Distance to the site's neighbours and change in volume per atom of antimony-doped crystals

The table lists the distance to the site's neighbours and change in volume per atom of 10 antimony-doped crystals. All values were calculated with PET-OMat-S in UPET.

\begin{tabular}{lrrrr}
\hline
crystal & crystal structure & defect & mean distance to neighbours (Å) & change in volume (\%) \\
\hline
SnTe & rock salt & Sb-doped, cell of 32 atoms & 3.11 & -0.76 \\
Ba2YInTe5 & Cmc2\_1 & Sb-doped, cell of 36 atoms & 3.07 & 0.01 \\
Cd4TeSe3 & P3m1 & Sb-doped, cell of 32 atoms & 2.94 & 1.39 \\
Ga2HgSe4 & I-4 & Sb-doped, cell of 35 atoms & 2.68 & 1.23 \\
Si7Sn & R3 & Sb-doped, cell of 32 atoms & 2.66 & 0.13 \\
Ni3Pb2S2 & R-3m & Sb-doped, −1.5\% biaxial strain in the (0001) plane, cell of 28 atoms & 2.64 & -1.04 \\
NbCr2 & cubic Laves & Sb-doped, cell of 24 atoms & 2.61 & 2.63 \\
CuRh2S4 & spinel & Sb-doped, cell of 28 atoms & 2.55 & 4.87 \\
MgF2 & P4\_2/mnm & Sb-doped, cell of 24 atoms & 2.33 & 8.02 \\
MoSiC2 & P3m1 & Sb-doped, cell of 32 atoms & 2.10 & 2.92 \\
\hline
\end{tabular}

Sb-doped SnTe has the largest distance to the site's neighbours in the table, 3.11 Å. The smallest distance to the site's neighbours belongs to Sb-doped MoSiC2, at 2.10 Å. As a rule here, the change in volume per atom is smaller in crystals whose distance to the site's neighbours is larger. Compare Sb-doped Cd4TeSe3 with Sb-doped Ni3Pb2S2. With 2.94 Å against 2.64 Å, Sb-doped Cd4TeSe3 has the larger distance to the site's neighbours. Its change in volume per atom, however, is larger, at 1.39 % against -1.04 %. The distance to the site's neighbours alone does not settle the change in volume per atom. Sb-doped Ni3Pb2S2 and Sb-doped NbCr2 are close in distance to the site's neighbours (2.64 Å, 2.61 Å) yet differ clearly in change in volume per atom (-1.04 %, 2.63 %).